**Calculated maximum zone-centre phonon frequency without LO shift and volume per atom of crystals of space group I4/mmm**

For 20 crystals of space group I4/mmm, the maximum zone-centre phonon frequency without LO shift and volume per atom were calculated with GPAW at the LDA level and are given in the table. With LDA, volumes tend to come out slightly too small, so the calculated densities are slightly too high.

```
crystal	max. phonon at Γ, no LO shift (cm⁻¹)	volume per atom (Å³)
Zr2Ag	205	19.871
YAu2	178	19.708
SnPb2TeSe2	111	28.224
CuAgSn	189	17.189
BaAl4	345	22.407
WSi2	451	13.170
Al2Ir	453	13.862
ZrPd2Si2	539	15.233
NbSi2	332	14.255
Sr2Hg	123	35.259
SrCu2Se2	195	18.786
TiAl3	355	15.171
Zr2Au	216	19.949
BaPd2P2	276	18.035
Al2Co	476	12.244
NiCuSn	245	13.914
LuAu2	139	18.828
Bi2SeO2	438	17.670
Zr2Cu	220	18.086
ScAu2	223	17.456
```

ZrPd2Si2 has the highest maximum zone-centre phonon frequency without LO shift (539 cm⁻¹) and SnPb2TeSe2 the lowest (111 cm⁻¹). The maximum zone-centre phonon frequency without LO shift and the volume per atom tend to change in opposite directions: crystals with a higher maximum zone-centre phonon frequency without LO shift mostly have a smaller volume per atom. The trend is broken by BaAl4 and CuAgSn. With 345 cm⁻¹, BaAl4 has a higher maximum zone-centre phonon frequency without LO shift than CuAgSn with 189 cm⁻¹, but the volume per atom of BaAl4 (22.407 Å³) is larger than that of CuAgSn (17.189 Å³). For Zr2Cu 220 cm⁻¹, Zr2Ag 205 cm⁻¹, Zr2Au 216 cm⁻¹, where only one element changes down its group, the maximum zone-centre phonon frequency without LO shift rises at some steps and falls at others.